### Calculated mean nearest-neighbour distance and band gap of crystals of space group R3c

The table below lists the mean nearest-neighbour distance and band gap of 8 crystals of space group R3c, calculated with LDA in SIESTA. Mean atomic mass in the table comes from the chemical formula, not from the calculations.

| crystal | mean atomic mass (u) | mean nearest-neighbour distance (Å) | band gap (eV) |
|---|---|---|---|
| Zr3CN | 59.94 | 2.2506 | 0.000 |
| HfCdO3 | 67.78 | 2.0629 | 2.571 |
| CrBiO3 | 61.79 | 2.0253 | 0.468 |
| AlBiO3 | 56.79 | 1.9850 | 2.507 |
| LiTaO3 | 47.18 | 1.9287 | 3.703 |
| ScAlO3 | 23.99 | 1.8953 | 4.689 |
| TiAlO3 | 24.57 | 1.8838 | 0.000 |
| AlGaO3 | 28.94 | 1.8690 | 4.033 |

- The largest mean nearest-neighbour distance in the table belongs to Zr3CN (2.2506 Å), the smallest to AlGaO3 (1.8690 Å).
- Crystals with a larger mean nearest-neighbour distance mostly have a higher mean atomic mass as well, though not in every case.
- One exception: ScAlO3 has the larger mean nearest-neighbour distance (1.8953 Å against 1.8690 Å for AlGaO3), yet its mean atomic mass (23.99 u) is lower than that of AlGaO3 (28.94 u).